Crystals of space group R-3c: computed quasiparticle mass enhancement and Sommerfeld coefficient

Collected here are the quasiparticle mass enhancement and Sommerfeld coefficient of 17 crystals of space group R-3c, as obtained from PBEsol+DMFT calculations in w2dynamics. Structural relaxation had already been done with r2SCAN, and the calculations use those structures. The calculations assume a paramagnet at 600 K.

<table>
<tr><th>crystal</th><th>mass enhancement</th><th>Sommerfeld coefficient γ (mJ/(K²·mol of atoms))</th></tr>
<tr><td>Co3C</td><td>1.887</td><td>11.3</td></tr>
<tr><td>V2Se3</td><td>2.828</td><td>5.6</td></tr>
<tr><td>ScNiO3</td><td>2.712</td><td>2.8</td></tr>
<tr><td>NiBiO3</td><td>2.581</td><td>2.6</td></tr>
<tr><td>Ni3C</td><td>1.345</td><td>2.0</td></tr>
<tr><td>Fe2Se3</td><td>1.661</td><td>1.9</td></tr>
<tr><td>TiAl5</td><td>1.195</td><td>1.8</td></tr>
<tr><td>Ti2O3</td><td>1.363</td><td>1.5</td></tr>
<tr><td>Fe2S3</td><td>1.438</td><td>1.4</td></tr>
<tr><td>TiBiO3</td><td>1.641</td><td>1.4</td></tr>
<tr><td>Ni2CuSn3</td><td>1.171</td><td>1.1</td></tr>
<tr><td>CaNbO3</td><td>1.282</td><td>1.1</td></tr>
<tr><td>Pd3C</td><td>1.049</td><td>0.9</td></tr>
<tr><td>SrNbO3</td><td>1.224</td><td>0.8</td></tr>
<tr><td>LaCuO3</td><td>1.315</td><td>0.7</td></tr>
<tr><td>Al5Mo</td><td>1.052</td><td>0.7</td></tr>
<tr><td>Mo2O3</td><td>1.138</td><td>0.2</td></tr>
</table>

- On the whole, a larger quasiparticle mass enhancement goes with a larger Sommerfeld coefficient in this table.
- LaCuO3 and Ni2CuSn3 run against this tendency: the quasiparticle mass enhancement of LaCuO3 is larger (1.315 against 1.171), yet its Sommerfeld coefficient is smaller (0.7 mJ/(K²·mol of atoms) against 1.1 mJ/(K²·mol of atoms)).
- Of all the entries, V2Se3 reaches the largest quasiparticle mass enhancement and Pd3C the smallest quasiparticle mass enhancement, at 2.828 and 1.049 respectively.